Table of densities of states near the Fermi level for crystals of three elements

We calculated the densities of states near the Fermi level of 11 crystals of three elements with LDA. The runs were done in GPAW 26.7.0. The table shows the results. The crystal structures were relaxed beforehand with a different method, rev-vdW-DF2. The calculations do not give the mean atomic mass. The formula does.

```
crystal         mean atomic mass (u)  DOS within 0.2 eV of the Fermi level (states/eV per atom)
PtMoTe4 (P2/m)                 133.6                                                        0.7
ReMoTe4 (Cm)                   132.1                                                        0.4
FeSbTe4 (P2/m)                 114.7                                                        0.6
Re2Se3S (Cm)                   106.9                                                        0.4
TaMoSe4 (P2/m)                  98.8                                                        0.5
VReSe4 (P-6m2)                  92.2                                                        0.9
PtMoS4 (P-6m2)                  69.9                                                        0.5
CrPSe3 (C2/m)                   64.0                                                        0.4
MoSnS4 (P3m1)                   57.1                                                        0.2
AlBAs2 (Cmm2)                   46.9                                                        0.1
Si2SnC3 (P3m1)                  35.2                                                        0.3
```

The density of states near the Fermi level is highest for VReSe4 (0.9 states/eV per atom) and lowest for AlBAs2 (0.1 states/eV per atom). Crystals with a higher mean atomic mass mostly have a higher density of states near the Fermi level. ReMoTe4 is an exception. Its mean atomic mass is higher than that of VReSe4 (132.1 u against 92.2 u). But its density of states near the Fermi level is lower: 0.4 states/eV per atom against 0.9 states/eV per atom. A further exception is Re2Se3S compared with PtMoS4. The mean atomic mass of Re2Se3S is higher, 106.9 u compared with 69.9 u. Yet its density of states near the Fermi level, 0.4 states/eV per atom, is lower than the 0.5 states/eV per atom of PtMoS4.